### Densities of states near the Fermi level for crystals that contain antimony

VASP calculations with r2SCAN give the densities of states near the Fermi level listed here for 9 crystals that contain antimony. Structures had been relaxed with PBE before these calculations. Mean atomic masses come from the formulas, not from the calculations.

| crystal | structure | DOS within 0.2 eV of the Fermi level (states/eV per atom) | mean atomic mass (u) |
|---|---|---|---|
| Hg2SbCl | R3m | 0.173 | 139.6 |
| Ni3Au2Sb2 | Cm | 0.554 | 116.2 |
| Mg2Sb3 | P-3m1 | 0.308 | 82.8 |
| InB3Sb4 | Pm | 0.143 | 79.3 |
| AlSb | I4_1/amd | 0.480 | 74.4 |
| TaSbS5 | I4mm | 0.443 | 66.1 |
| InGeSbS4 | I-4m2 | 0.112 | 62.5 |
| KSbP2 | Fd-3m | 0.931 | 55.7 |
| Al3SbAsP3 | Pmm2 | 0.188 | 46.3 |

Between the mean atomic mass and the density of states near the Fermi level of these crystals no clear connection appears. Density of states near the Fermi level ranges from 0.112 states/eV per atom for InGeSbS4 to 0.931 states/eV per atom for KSbP2.